Calculations with G0W0@PBE in VASP 6.6.1 give the minimum direct gaps of the 9 crystals of space group P3m1 collected in the table. The geometries were not relaxed with the method used here but beforehand with PBE+D3(BJ). The mean atomic mass needs no calculation of this kind, since it follows from the formula alone.

| crystal | mean atomic mass (u) | minimum direct gap (eV) |
|---|---|---|
| ScGaO3 | 32.5 | 3.21 |
| TiSnS4 | 49.1 | 1.60 |
| Al4TeSe2S | 53.2 | 2.37 |
| Mo2SeS3 | 61.2 | 1.74 |
| Ga2SeS | 62.6 | 2.08 |
| Ga4Te3S | 86.7 | 0.70 |
| LaAlTe3 | 109.7 | 1.03 |
| LaGaTe3 | 118.3 | 0.58 |
| LaInTe3 | 127.3 | 1.00 |

The largest minimum direct gap in the table belongs to ScGaO3, at 3.21 eV, and the smallest to LaGaTe3, at 0.58 eV. Crystals with a larger minimum direct gap mostly have a lower mean atomic mass. Not every pair fits, however. For Ga2SeS and TiSnS4 the minimum direct gap is 2.08 eV and 1.60 eV, and the mean atomic mass is 62.6 u and 49.1 u, so the larger minimum direct gap here goes with the higher mean atomic mass. The series LaAlTe3 1.03 eV, LaGaTe3 0.58 eV, LaInTe3 1.00 eV differs in a single element, taken from further down the same group each time, yet the minimum direct gap does not follow a steady trend along it.